This table gives the formation energy and mean nearest-neighbour distance of 11 crystals that contain tin. The figures were calculated, using r2SCAN within the unnamed code. The mean atomic mass in the table is not a calculated result. It follows directly from the chemical formula.

| crystal | mean atomic mass (u) | formation energy (eV/atom) | mean nearest-neighbour distance (Å) |
|---|---|---|---|
| SiGe2Sn3C2 (Cmm2) | 69.19 | 0.56 | 2.1664 |
| TaGeSnC (Pmm2) | 96.08 | 0.54 | 2.2482 |
| Ge3Sn (Cmmm) | 84.15 | 0.32 | 2.6851 |
| Si3Sn2Pb3 (Pm) | 117.91 | 0.29 | 2.5985 |
| Ti2Si3Sn2C3 (R3m) | 45.34 | 0.28 | 2.1416 |
| MoSn2 (P6_222) | 111.12 | 0.22 | 2.8973 |
| Ga4Co6GeSn3 (C2) | 75.80 | -0.02 | 2.4577 |
| NiPdSn2 (Pmc2_1) | 100.63 | -0.32 | 2.5815 |
| Cs3TlSn2Cl12 (P-4m2) | 70.33 | -1.66 | 2.7173 |
| SiGeSn2O8 (Cmm2) | 38.84 | -2.03 | 1.8684 |
| ScNbSn2O6 (P4/mmm) | 47.13 | -2.30 | 2.1335 |

There is a tendency, rather than a strict rule, for a larger mean nearest-neighbour distance to accompany a higher mean atomic mass. The trend does not hold for Cs3TlSn2Cl12 and TaGeSnC. Although the mean nearest-neighbour distance of Cs3TlSn2Cl12 is larger (2.7173 Å against 2.2482 Å), its mean atomic mass of 70.33 u is lower than the 96.08 u of TaGeSnC. Ge3Sn also departs from the pattern when set against NiPdSn2: its mean nearest-neighbour distance is larger (2.6851 Å against 2.5815 Å), yet its mean atomic mass is lower (84.15 u against 100.63 u). The largest mean nearest-neighbour distance in the table belongs to MoSn2, at 2.8973 Å, and the smallest to SiGeSn2O8, at 1.8684 Å.